**Mean nearest-neighbour distance and surface energy across films with (110) faces**

Here are 10 films with (110) faces with their mean nearest-neighbour distance and surface energy. The values come from PET-MAD-S 1.6 calculations run in UPET.

```
crystal        crystal structure    film  mean nearest-neighbour distance (Å)  surface energy (J/m²)
Cs2SnCl6(110)              Fm-3m   3.7 Å                                2.679                   0.14
TlI(110)               CsCl type   8.9 Å                                3.619                   0.16
ZnBeSe2(110)               I-42d   3.9 Å                                2.205                   0.40
SiTe2(110)                 I-42d   6.7 Å                                2.414                   0.44
YCu(110)               CsCl type   9.7 Å                                2.822                   1.03
ScAg(110)              CsCl type  12.0 Å                                2.883                   1.29
Si2GeC(110)               Pmn2_1   9.2 Å                                1.999                   1.61
Pd(110)                      fcc   6.8 Å                                2.688                   1.85
NbP(110)                  I4_1md   5.8 Å                                2.459                   2.19
V(110)                       bcc  12.7 Å                                2.505                   2.63
```

The mean nearest-neighbour distance and the surface energy don't appear to be related in any obvious way here. At the top end for surface energy is V(110) with 2.63 J/m². At the bottom is Cs2SnCl6(110) with 0.14 J/m².